### Results for selenium-doped crystals: distance to the site's neighbours, substitution energy and change in volume per atom

The table below collects the distance to the site's neighbours, substitution energy and change in volume per atom of 11 selenium-doped crystals, all of which were calculated with PET-OMat-S in UPET.

| crystal | crystal structure | defect | mean distance to neighbours (Å) | substitution energy (eV) | change in volume (%) |
|---|---|---|---|---|---|
| Ga2BP3 | Cc | Se-doped, cell of 36 atoms | 2.1631 | 0.5 | 1.00 |
| AlN | zinc blende | Se-doped, cell of 54 atoms | 2.2730 | 3.7 | 2.78 |
| ZnGaNO | Pca2_1 | Se-doped, cell of 32 atoms | 2.3883 | 1.6 | 5.07 |
| AlP | wurtzite | Se-doped, cell of 36 atoms | 2.5334 | 0.0 | 0.33 |
| AlGa2As2P | P3m1 | Se-doped, cell of 24 atoms | 2.5797 | -0.1 | 0.76 |
| Al5In3P8 | Cm | Se-doped, cell of 32 atoms | 2.6069 | -0.1 | 0.86 |
| LiCrPBr | P3m1 | Se-doped, cell of 36 atoms | 2.6539 | 0.3 | -1.23 |
| GaIn3As2P2 | R3m | Se-doped, cell of 32 atoms | 2.7053 | -0.3 | 0.84 |
| CdTe | zinc blende | Se-doped, cell of 32 atoms | 2.7231 | -0.3 | -1.21 |
| Mg2AsH | P4/mmm | Se-doped, cell of 32 atoms | 2.8753 | -0.5 | 0.87 |
| NaSnSb | P6_3mc | Se-doped, cell of 24 atoms | 3.1549 | -0.6 | -0.74 |

On the whole, crystals with a higher substitution energy tend to have a smaller distance to the site's neighbours, although the tendency is not without exceptions. The comparison between Se-doped LiCrPBr and Se-doped AlGa2As2P does not fit this picture. The substitution energy of Se-doped LiCrPBr is 0.3 eV, higher than the -0.1 eV of Se-doped AlGa2As2P, but the distance to the site's neighbours of Se-doped LiCrPBr is larger, at 2.6539 Å compared with 2.5797 Å. The defects considered here are neutral, and their energies refer to atoms exchanged with the pure elements.